Below are 11 point defects in crystals that contain aluminium with their defect formation energy and maximum shift of a host atom, all calculated with r2SCAN using the unnamed plane-wave code.

| crystal | crystal structure | defect | defect formation energy (eV) | max. shift of a host atom (Å) |
|---|---|---|---|---|
| Ti4Al2WC3 | R3m | Ti vacancy (site 3 of 4), cell of 39 atoms | 5.8 | 0.1 |
| MgAlInO4 | R3m | Al interstitial, cell of 29 atoms | 4.3 | 0.9 |
| AlGaO3 | R32 | H interstitial, cell of 41 atoms | 4.0 | 0.2 |
| AlGa5As3P3 | Pm | As interstitial, cell of 25 atoms | 3.9 | 1.1 |
| Al2In3As5 | R3m | Al vacancy (site 2 of 2), cell of 39 atoms | 3.9 | 2.2 |
| Al2Fe | Fddd | Fe vacancy, cell of 47 atoms | 2.0 | 0.1 |
| MgAl2Cu | Cmcm | Al vacancy, cell of 31 atoms | 1.8 | 0.2 |
| AlGa2In5Sb8 | Amm2 | Ga-on-Sb antisite (next to 2 Ga and 2 In), cell of 32 atoms | 1.4 | 0.2 |
| LiAlSi | P4/nmm | Li-on-Si antisite, cell of 24 atoms | 1.0 | 0.4 |
| AlNi | R-3m | H interstitial, +1.6% biaxial strain in the (0001) plane, cell of 33 atoms | 0.2 | 0.1 |
| TiAl2NiCu4 | Pmmm | Ni-on-Ti antisite, cell of 32 atoms | 0.2 | 0.2 |

No clear link between maximum shift of a host atom and defect formation energy appears in these data.

Neutral defects only, with energies for exchange of atoms with the pure elements.